## Minimum optical phonon frequency and volume per atom for crystals of three elements

For 7 crystals of three elements, the table lists minimum optical phonon frequency and volume per atom as calculated at the PBE level in the unnamed plane-wave code.

| crystal | min. optical phonon at Γ (cm⁻¹) | volume per atom (Å³) |
|---|---|---|
| CaSO4 (F-43m) | −29.94 | 25.88 |
| YGa2N3 (Cmcm) | −280.32 | 11.82 |
| Ni3HgO4 (Pm-3n) | 105.49 | 10.62 |
| HfNbO4 (Pmmn) | −314.82 | 11.11 |
| Nb2CuPt (P4/mmm) | 100.38 | 16.20 |
| CdZnS2 (P-4m2) | 68.99 | 22.94 |
| Ta6SiC5 (C2/m) | 63.80 | 12.16 |

Ni3HgO4 has the highest minimum optical phonon frequency in the table, at 105.49 cm⁻¹, and HfNbO4 the lowest, at −314.82 cm⁻¹. For these crystals, volume per atom and minimum optical phonon frequency appear unrelated. I report imaginary phonon frequencies with a minus sign in the table. A structure with such a mode is not stable in this form.